**Young's modulus and elastic constant C44 in a set of crystals that contain aluminium**

The table below lists the Young's modulus and elastic constant C44 of 13 crystals that contain aluminium, all calculated with PET-MAD-S 1.6+D3(BJ) in UPET.

| crystal | structure | Young's modulus (GPa) | C44 (GPa) |
|---|---|---|---|
| YAlGaN3 | P3m1 | 252.9 | 93 |
| YSc2Al2N5 | R3m | 366.6 | 156 |
| AlCuTeS | P-4 | 75.2 | 40 |
| AlGa2N3 | P3m1 | 295.5 | 102 |
| AlIn4Sb5 | R3m | 57.2 | 20 |
| Al2TeSe | R3m | 41.4 | 9 |
| AlGaAg2Se4 | I-4 | 46.4 | 22 |
| Al8Te2Se3S3 | P3m1 | 40.8 | 5 |
| AlGaSbAs | R3m | 85.5 | 30 |
| Al3Ga2As5 | R3m | 101.7 | 35 |
| AlAsSe2S2 | P-4 | 19.4 | 9 |
| AlGa2P3 | P3m1 | 122.8 | 43 |
| Y2Sc3Al2N7 | R3m | 345.0 | 152 |

In general, the Young's modulus and the elastic constant C44 go up together, although not in every case. One case that goes against this is AlIn4Sb5 compared with AlGaAg2Se4. With a Young's modulus of 57.2 GPa against 46.4 GPa, AlIn4Sb5 has the higher Young's modulus, but its elastic constant C44 of 20 GPa is lower than the 22 GPa of AlGaAg2Se4. Looking at the Young's modulus, the two ends are YSc2Al2N5 (366.6 GPa) and AlAsSe2S2 (19.4 GPa).